## Calculated elastic constant C13, minimum optical phonon frequency and elastic constant C12 for crystals of space group I-4

The table lists elastic constant C13, minimum optical phonon frequency and elastic constant C12 for 9 crystals of space group I-4. All values were calculated with PET-OMat-S in UPET.

```
crystal,C13 (GPa),min. optical phonon at Γ (cm⁻¹),C12 (GPa)
ScAl2GaN4,134,219,133.1
SnC5N8,76,144,120.1
VZnCu2S4,68,73,66.6
ScTlAg2S4,47,27,47.8
Li2InBS4,43,108,26.8
CdGe2SnP4,42,55,49.9
MgZnCd2Se4,39,52,39.3
Na4VO4,25,124,27.3
NaLaW2Se8,23,21,23.0
```

Of all entries, ScAl2GaN4 shows the highest elastic constant C13 (134 GPa) and NaLaW2Se8 the lowest (23 GPa). The table shows a tendency: a higher elastic constant C13 goes mostly with a higher elastic constant C12. Against the trend, Li2InBS4 has a higher elastic constant C13 than MgZnCd2Se4, 43 GPa against 39 GPa, and an elastic constant C12 that is lower, 26.8 GPa against 39.3 GPa.